Formation energy, volume per atom and density of crystals that contain titanium

For 11 crystals that contain titanium, the table gives the formation energy, volume per atom and density as calculated with SevenNet-l3i5 in SevenNet. The mean atomic mass follows from the formula alone and was not calculated. These calculations say nothing about whether each crystal can be made, and some of them have only been proposed on paper.

```
crystal             formation energy (eV/atom)  volume per atom (Å³)  density (g/cm³)  mean atomic mass (u)
TiO2 (P6_422)                          -3.0089                  20.2            2.187                  26.6
Ti2NiPt3Si2 (Pm)                       -0.7349                  15.3           10.817                  99.5
TiIr3 (Cu3Au type)                     -0.7245                  14.6           17.775                 156.1
Ti2Co (I4/mmm)                         -0.3725                  14.5            5.904                  51.6
Ti3Co3Si2Ge (P-6)                      -0.7677                  13.2            6.261                  49.9
La2Ti2O7 (Cmc2_1)                      -3.3409                  13.0            5.627                  44.1
Sr2TiRuO6 (P4/mmm)                     -2.4541                  12.4            5.642                  42.0
Mg4ZrTiO8 (C2/m)                       -2.8832                  11.6            3.711                  26.0
TiO (Pm-3m)                            -2.4462                  11.4            4.658                  31.9
Hf2TiN3 (P-3m1)                        -1.7631                  11.0           11.220                  74.5
TiO2 (Pbcn)                            -3.0212                  10.5            4.199                  26.6
```

Ti2Co has the highest formation energy in the table, -0.3725 eV/atom, and La2Ti2O7 the lowest formation energy, -3.3409 eV/atom. In most cases, a crystal with a higher formation energy also has a higher mean atomic mass.

Compare Mg4ZrTiO8 and La2Ti2O7: the formation energy of Mg4ZrTiO8 is higher (-2.8832 eV/atom against -3.3409 eV/atom), but its mean atomic mass is lower (26.0 u against 44.1 u). Ti2NiPt3Si2 (-0.7349 eV/atom) and TiIr3 (-0.7245 eV/atom) hardly differ in formation energy, but their mean atomic mass is 99.5 u and 156.1 u.